Band gaps of crystals that contain oxygen

This table holds the calculated band gaps of 10 crystals that contain oxygen. The calculations were done in SIESTA 5.4.2 at the optB88-vdW level. The structures used here come from an earlier relaxation with PBEsol. The column with the mean atomic mass needs no calculation, since the formula alone determines it.

```
crystal,structure,band gap (eV),mean atomic mass (u)
Sr2ZrNbO6,I4/m,0.000,46
ZrHfO4,P2_1/c,3.650,56
FeRuBi2O6,P4/mmm,0.000,67
ZrHf2NbO8,P-4m2,0.000,56
Zr2HfTiO8,P-4m2,2.356,45
SrMnO3,cubic perovskite,0.472,38
AlBiO3,R3c,2.867,57
TiGeO4,Cmmm,1.173,31
Ni3O4,Fd-3m,0.000,34
ZrNbGe2O8,P-4m2,0.000,38
```

For these crystals, the mean atomic mass and the band gap appear to be unrelated. If you take only the 3 crystals that contain niobium, the mean band gap is 0.000 eV, compared with 1.503 eV for the rest.